Calculated formation energy and band gap of crystals of space group Cmmm that contain tellurium

The following 11 crystals of space group Cmmm that contain tellurium are shown with formation energy and band gap. The calculations used PBE and were run in SIESTA. The mean atomic mass is not a calculated result. It follows from the formula. The band gaps here are from PBE. They are usually smaller than measured gaps.

\begin{tabular}{lrrr}
\hline
crystal & formation energy (eV/atom) & band gap (eV) & mean atomic mass (u) \\
\hline
YAg2Te2F & -1.16 & 0.00 & 96.47 \\
Ge3PbTe4 & -0.15 & 0.27 & 116.94 \\
Na2YTe2F & -1.72 & 0.87 & 68.18 \\
CuGe3Te4 & -0.01 & 0.00 & 98.98 \\
Rb2YTe2F & -1.69 & 0.76 & 89.01 \\
Ge3SnTe4 & -0.14 & 0.00 & 105.88 \\
Li2YTe2F & -1.70 & 0.49 & 62.83 \\
Pb4Te3S & -0.28 & 0.00 & 155.46 \\
MnGe3Te4 & -0.09 & 0.00 & 97.90 \\
K2YTe2F & -1.75 & 0.90 & 73.55 \\
Ga4Te3S & -0.31 & 0.16 & 86.72 \\
\hline
\end{tabular}

- Of these crystals, CuGe3Te4 has the highest formation energy, at −0.01 eV/atom. K2YTe2F has the lowest formation energy, at −1.75 eV/atom.
- A larger band gap goes with a lower formation energy in most cases here.
- An exception is Ge3PbTe4. It has a larger band gap than YAg2Te2F (0.27 eV and 0.00 eV), yet a higher formation energy (−0.15 eV/atom and −1.16 eV/atom).
- Crystals that contain fluorine, 5 of them, have a mean formation energy of −1.60 eV/atom. The remaining ones have a mean of −0.16 eV/atom.